The table below lists the calculated formation energy, band gap, density and mean nearest-neighbour distance of 9 crystals that contain selenium, obtained with PBEsol in VASP 6.6.1.

```
crystal              formation energy (eV/atom)  band gap (eV)  density (g/cm³)  mean nearest-neighbour distance (Å)
ZrSi2GeSe8 (I-4)                        -0.3929          0.000             5.39                                2.384
Li2HgSiTeSe3 (Cm)                       -0.6331          0.880             5.05                                2.419
Mn2SeS (C2/m)                           -0.3988          0.256             5.34                                2.539
GaCd2AgSe2S2 (Fmm2)                     -0.5211          0.636             5.30                                2.413
Cr2AlSbSe6 (R3)                         -0.4760          0.552             5.27                                2.535
Mg3Te2Se (C2/m)                         -0.9467          0.442             4.72                                2.831
Mn5Se8 (C2/m)                           -0.4144          0.000             6.53                                2.410
As4SeS (Pc)                              0.0653          0.000             5.40                                2.395
W2MoSe9 (Cmmm)                           0.1800          0.000             5.11                                2.447
```

There is a general trend for the band gap to be smaller where the formation energy is higher. Not every crystal follows this pattern. Compare GaCd2AgSe2S2 and Mg3Te2Se, whose formation energy values are -0.5211 eV/atom and -0.9467 eV/atom, respectively. Although the formation energy of GaCd2AgSe2S2 is higher, its band gap (0.636 eV) is larger than that of Mg3Te2Se (0.442 eV).